Calculated change in volume per atom and maximum gap near the Fermi level for point defects in crystals that contain aluminium

Here we collect 7 point defects in crystals that contain aluminium. For each, the change in volume per atom and maximum gap near the Fermi level were calculated with PBE, using VASP 6.6.1.

| crystal | crystal structure | defect | change in volume (%) | max. gap near the Fermi level (eV) |
|---|---|---|---|---|
| AlInSbAs | R3m | Mg-doped, cell of 28 atoms | -0.94 | 0.206 |
| NbAlO4 | Cmmm | Ti-doped, +2% biaxial strain in the (001) plane, cell of 24 atoms | -0.83 | 1.520 |
| Al3GaSb2As2 | Fmm2 | Si-doped, cell of 32 atoms | -0.01 | 0.262 |
| Sc2AlN3 | Immm | Sn-doped, cell of 30 atoms | 0.36 | 0.867 |
| Al5As4P | R3m | Ge-doped, cell of 30 atoms | 0.82 | 1.056 |
| MnAl2O4 | spinel | Pb-doped, cell of 28 atoms | 5.83 | 1.645 |
| AlBN2 | Cm | 25% Cd | 8.38 | 2.155 |

For the change in volume per atom, the two extremes are AlBN2 with 25% Cd, at 8.38 %, and Mg-doped AlInSbAs, at -0.94 %. Crystals with a larger maximum gap near the Fermi level mostly have a larger change in volume per atom as well, although this is a tendency rather than a strict rule. An exception appears with Ti-doped NbAlO4 and Sn-doped Sc2AlN3. The change in volume per atom of Ti-doped NbAlO4 is smaller (-0.83 %, against 0.36 % for Sn-doped Sc2AlN3), even though Ti-doped NbAlO4 has the larger maximum gap near the Fermi level (1.520 eV, against 0.867 eV). Averaged over the 3 crystals that contain arsenic, the change in volume per atom is -0.04 %, compared with 3.44 % for the remaining crystals.